The densities of states near the Fermi level of crystals of four elements from calculation

The calculations used rVV10 as implemented in VASP. They were carried out for 14 crystals of four elements. The table gives the resulting densities of states near the Fermi level. The mean atomic mass was taken from the formula. The calculations do not affect it.

```
crystal       structure  mean atomic mass (u)  DOS within 0.2 eV of the Fermi level (states/eV per atom)
Si2GeSnC2          P3m1                 45.26                                                      0.316
Si3Ge2Sn2C3        P3m1                 50.30                                                      0.152
TaSi2SnC2          P3m1                 63.31                                                      0.560
WMoP2Cl2          P-6m2                 68.77                                                      0.813
TiSnPb2S6            Pm                 77.33                                                      0.106
WSnSe2S2             Cm                 87.44                                                      0.251
GeSnTeSe2           R3m                 95.38                                                      0.386
ZnSnTeSe             Pm                 97.67                                                      0.138
WMoSb2Cl2         P-6m2                 99.04                                                      0.906
Cd3SnTe2Se2          Pm                108.64                                                      0.277
TaNiTe2Se2        P-6m2                108.80                                                      0.576
Si2Pb2Te3Se3         Cm                109.03                                                      0.298
ZrWTe3S            P3m1                114.99                                                      0.480
Hg3SnTe2Se2          Pm                141.70                                                      0.446
```

A crystal's density of states near the Fermi level gives no clear hint of its mean atomic mass in this set. Taken together, the 9 crystals that contain tin average 0.292 states/eV per atom in density of states near the Fermi level. The remaining crystals average 0.615 states/eV per atom. The highest density of states near the Fermi level in the table belongs to WMoSb2Cl2, with 0.906 states/eV per atom. The lowest belongs to TiSnPb2S6, with 0.106 states/eV per atom.